Here we have 8 films that contain cadmium, and the table gives their ionisation energy, electron affinity and minimum direct gap as we calculate them with PBE+D3 in GPAW 26.7.0. The structures we start from come out of an earlier relaxation with PBE, not with the method used here.

| crystal | crystal structure | film | ionisation energy (eV) | electron affinity (eV) | minimum direct gap (eV) |
|---|---|---|---|---|---|
| CdSnO3(100) | C2/m | 17.4 Å | 6.850 | 6.1 | 0.77 |
| Cd2TeSe(11-20) | P3m1 | 9.1 Å | 5.596 | 4.1 | 1.46 |
| CdS(10-10) | wurtzite | 7.3 Å | 5.962 | 4.4 | 1.59 |
| CdHgTeSe(11-20) | R3m | 4.6 Å | 5.299 | 3.5 | 1.76 |
| ZnCdTe2(11-20) | P3m1 | 9.0 Å | 5.388 | 3.6 | 1.77 |
| CdTe(10-10) | wurtzite | 4.0 Å | 5.304 | 3.4 | 1.88 |
| MgZnCdTe3(11-20) | P3m1 | 4.5 Å | 5.590 | 3.3 | 2.32 |
| CaCdF4(100) | Pmmn | 5.8 Å | 6.768 | 3.2 | 3.61 |

If we compare any two crystals, the one with the larger electron affinity most often has the smaller minimum direct gap. Take CdS(10-10) and Cd2TeSe(11-20). The electron affinity of CdS(10-10) is larger, 4.4 eV against 4.1 eV, but its minimum direct gap, 1.59 eV, is larger than that of Cd2TeSe(11-20), 1.46 eV. The 5 crystals that contain tellurium have a mean electron affinity of 3.6 eV, and the others have one of 4.6 eV. Of all these crystals, CaCdF4(100) shows the smallest electron affinity at 3.2 eV, while CdSnO3(100) reaches 6.1 eV, the largest electron affinity here.